# Calculated density of states near the Fermi level, surface energy, mean nearest-neighbour distance and work function of films with (100) faces

The table lists the calculated density of states near the Fermi level, surface energy, mean nearest-neighbour distance and work function of 19 films with (100) faces, obtained at the PBE level with the unnamed code.

```
crystal        crystal structure    film  DOS within 0.2 eV of the Fermi level (states/eV per atom)  surface energy (J/m²)  mean nearest-neighbour distance (Å)  work function (eV)
FeCo(100)                   Cmmm   8.5 Å                                                        1.1                    2.5                                 2.40                4.04
Al6Co(100)                  C2/m   4.3 Å                                                        0.7                    1.2                                 2.49                4.26
HfTi2(100)                  C2/m   5.3 Å                                                        1.5                    2.0                                 2.78                3.43
WMoSi4(100)                 Cmmm   9.1 Å                                                        0.5                    2.2                                 2.54                4.28
Cu3Se2(100)              P-42_1m   6.4 Å                                                        0.8                    0.9                                 2.35                5.35
VCrPt4(100)                 C2/m  16.8 Å                                                        0.9                    2.0                                 2.67                5.01
Y2AlSi2(100)                Immm   6.1 Å                                                        0.7                    1.4                                 2.70                3.63
NiGe(100)                   Pnma   5.4 Å                                                        0.6                    1.5                                 2.36                4.45
Rh5Ir(100)                  C2/m  19.9 Å                                                        1.4                    2.1                                 2.69                5.11
Nb3Co8(100)                 C2/m   4.0 Å                                                        1.3                    2.5                                 2.41                4.25
LaIrSi3(100)                I4mm   4.3 Å                                                        0.7                    1.3                                 2.54                4.13
ScNbB2(100)               Pmn2_1   6.3 Å                                                        0.5                    2.5                                 2.05                3.51
CoCu(100)                   C2/m   8.2 Å                                                        1.0                    1.7                                 2.43                4.82
Co2NiSi6(100)             I4/mmm   7.6 Å                                                        0.5                    1.6                                 2.31                4.98
TiAl3(100)                I4/mmm   9.7 Å                                                        0.5                    1.7                                 2.75                4.35
Cu3Sb(100)                  Pmmn   4.3 Å                                                        0.3                    0.8                                 2.57                4.33
LaAl3Ag(100)                I4mm   6.6 Å                                                        0.6                    1.1                                 2.74                3.69
ZrAl3(100)                I4/mmm  10.0 Å                                                        0.4                    1.7                                 2.84                4.25
Ti2SeS(100)                 Imm2   8.4 Å                                                        0.8                    1.3                                 2.48                3.77
```

At one end of the range was ZrAl3(100), with a mean nearest-neighbour distance of 2.84 Å. At the other was ScNbB2(100), with 2.05 Å. Across these crystals, the work function and the mean nearest-neighbour distance appeared to vary independently.